### Calculated interlayer binding energy, ionisation energy and band gap of sheets that contain selenium

This table gives the interlayer binding energy, ionisation energy and band gap for 10 sheets that contain selenium. The values come from calculations with PBE+D3(BJ), done in GPAW 26.7.0.

| crystal | form | binding energy of the two layers (J/m²) | ionisation energy (eV) | band gap (eV) |
|---|---|---|---|---|
| BiSbTeSe2 | turned 180°, Se over Se | 0.215 | 5.42 | 0.75 |
| Sb2Se3 | turned 180°, Se over a deeper Se | 0.389 | 5.15 | 0.31 |
| HfSeS | parallel, S over Se | 0.267 | 5.72 | 0.61 |
| Bi2TeSe2 | turned 180°, Se over Se | 0.208 | 5.65 | 0.92 |
| GaSe | turned 180°, Se over Ga | 0.290 | 5.49 | 1.53 |
| WSe2 | turned 180°, Se over Se | 0.384 | 5.07 | 1.47 |
| Bi2Se2S | parallel, Se over Se | 0.224 | 5.70 | 0.71 |
| Bi2Se3 | turned 180°, Se over Se | 0.215 | 5.68 | 0.68 |
| InSe | turned 180°, Se over Se | 0.189 | 5.74 | 1.26 |
| Sc2CdSe4 | parallel, Se over a deeper Se | 0.288 | 5.42 | 1.28 |

The ionisation energy is highest for InSe, with 5.74 eV. It is lowest for WSe2, with 5.07 eV. The interlayer binding energy and the ionisation energy tend to move in opposite directions. Where the interlayer binding energy is higher, the ionisation energy is mostly lower. HfSeS does not fit the pattern when set beside Bi2TeSe2. Its interlayer binding energy is higher (0.267 J/m² against 0.208 J/m²). Its ionisation energy is higher (5.72 eV against 5.65 eV).